Calculated effective electron mass and volume per atom for crystals of space group P2_1/m

This table holds the calculated effective electron mass and volume per atom of 7 crystals of space group P2_1/m. The calculations were done in VASP at the LDA level.

| crystal | electron mass (mₑ) | volume per atom (Å³) |
|---|---|---|
| YBiCl2O2 | 0.771 | 17.0 |
| HfGeO4 | 0.500 | 10.9 |
| ThSe3 | 0.372 | 27.5 |
| Ge2SiN4 | 0.362 | 11.5 |
| SiGeSnN4 | 0.302 | 12.8 |
| YGa2N3 | 0.257 | 12.4 |
| GeSn2N4 | 0.146 | 14.8 |

Of all crystals here, HfGeO4 comes out with the smallest volume per atom, 10.9 Å³. At the other end is ThSe3, with 27.5 Å³. If you sort the crystals by volume per atom, the effective electron mass does not rise or fall in any clear pattern. Splitting the table helps here: the 4 crystals that contain germanium have an average volume per atom of 12.5 Å³, the other crystals one of 19.0 Å³.